## Densities of crystals with the rutile structure: calculated values

I calculated the densities of 10 crystals with the rutile structure with PBE, using VASP, and the values are collected below. The mean atomic mass requires no calculation beyond the formula itself.

| crystal | mean atomic mass (u) | density (g/cm³) |
|---|---|---|
| Be2Te | 49 | 3.72 |
| Sr2O | 64 | 3.98 |
| BiCl2 | 93 | 4.94 |
| SnTe2 | 125 | 5.61 |
| InCd2 | 113 | 5.83 |
| TiTe2 | 101 | 5.85 |
| Pb2Bi | 208 | 7.79 |
| Zr2W | 122 | 8.07 |
| PtSe2 | 118 | 8.72 |
| RuPb2 | 172 | 10.65 |

The density ranges from 3.72 g/cm³ for Be2Te to 10.65 g/cm³ for RuPb2. Crystals with a higher mean atomic mass mostly have a higher density as well. This does not hold for SnTe2 and TiTe2. With 125 u against 101 u, SnTe2 has the higher mean atomic mass, yet its density is lower: 5.61 g/cm³ against 5.85 g/cm³. More room per atom explains why SnTe2 is less dense than TiTe2. Its volume per atom of 36.9 Å³, against 28.7 Å³, more than makes up for its heavier atoms. The mean density is 5.06 g/cm³ for the 3 crystals that contain tellurium and 7.14 g/cm³ for the remaining ones.